Here we look at 6 crystals that contain aluminium. Their refractive index and volume per atom were calculated with PBE+D3(BJ), using Quantum ESPRESSO, and are collected in the table.

```
crystal	long-wavelength refractive index	volume per atom (Å³)
AlHO2 (Cmc2_1)	1.7	7.991
AlN (zinc blende)	2.1	10.473
AlF3 (ReO3 type)	1.4	11.843
AlP (zinc blende)	2.8	20.234
Al4TeSe2S (P3m1)	2.7	25.091
AlSb (zinc blende)	3.4	29.016
```

- If we order the crystals by volume per atom, the refractive index mostly increases along the list as well.
- Not every pair follows this. Although AlF3 has a larger volume per atom than AlHO2 (11.843 Å³ against 7.991 Å³), its refractive index is lower (1.4 against 1.7).
- The largest volume per atom in the table is that of AlSb, at 29.016 Å³. At the other end stands AlHO2, with 7.991 Å³.